## Crystals of four elements, calculated formation energy and mean nearest-neighbour distance

Listed below are 8 crystals of four elements together with their formation energy and mean nearest-neighbour distance. All values were calculated with rev-vdW-DF2 using VASP 6.6.1.

| crystal | formation energy (eV/atom) | mean nearest-neighbour distance (Å) |
|---|---|---|
| VWP2I2 (P-6m2) | 0.1629 | 2.5898 |
| AlSb2PTe5 (P-3m1) | −0.0398 | 2.9475 |
| Al2CuGeTe5 (P3m1) | −0.2110 | 2.7815 |
| Ga3BiTe4Se2 (R3m) | −0.2310 | 2.8100 |
| PtMoTe2Se2 (P-6m2) | −0.2894 | 2.6525 |
| ReMoSn2S8 (Pmm2) | −0.3943 | 2.4446 |
| TaSnSe2S2 (P3m1) | −0.6474 | 2.5804 |
| ZrPbCO (P3m1) | −0.6500 | 2.1822 |

For VWP2I2, a formation energy of 0.1629 eV/atom is calculated, which is the highest in the table. The lowest formation energy is that of ZrPbCO, −0.6500 eV/atom. Crystals with a higher formation energy tend to have a larger mean nearest-neighbour distance as well. An exception is found for VWP2I2 and Ga3BiTe4Se2: the formation energy of VWP2I2 is higher (0.1629 eV/atom against −0.2310 eV/atom), yet its mean nearest-neighbour distance is smaller (2.5898 Å against 2.8100 Å).